Calculations with PET-OMAD-S in UPET supplied the bulk modulus, maximum zone-centre phonon frequency without LO shift and Poisson's ratio shown for the 7 crystals of space group Pmm2 that contain germanium in this table.

| crystal | bulk modulus (GPa) | max. phonon at Γ, no LO shift (cm⁻¹) | Poisson's ratio |
|---|---|---|---|
| HfTi3Si2Ge2 | 126.1 | 352.7 | 0.354 |
| Si3Ge4Pb | 64.3 | 390.5 | 0.284 |
| VWGe2 | 182.4 | 341.5 | 0.324 |
| Ti3WSi2Ge2 | 148.0 | 405.8 | 0.304 |
| TaSi5Ge6 | 76.3 | 390.2 | 0.336 |
| Ti2Nb2Si3Ge | 131.8 | 429.1 | 0.304 |
| GePb6C5 | 78.8 | 551.2 | 0.272 |

No crystal here exceeds HfTi3Si2Ge2 in Poisson's ratio, and none falls below GePb6C5, whose value of 0.272 compares with 0.354 for HfTi3Si2Ge2. As a rule, though with exceptions, a crystal whose maximum zone-centre phonon frequency without LO shift is higher has a lower Poisson's ratio. Not every pair follows it, however. For Ti2Nb2Si3Ge the maximum zone-centre phonon frequency without LO shift is 429.1 cm⁻¹ and for Si3Ge4Pb it is 390.5 cm⁻¹, so Ti2Nb2Si3Ge has the higher maximum zone-centre phonon frequency without LO shift, but its Poisson's ratio of 0.304 is higher than the 0.284 found for Si3Ge4Pb.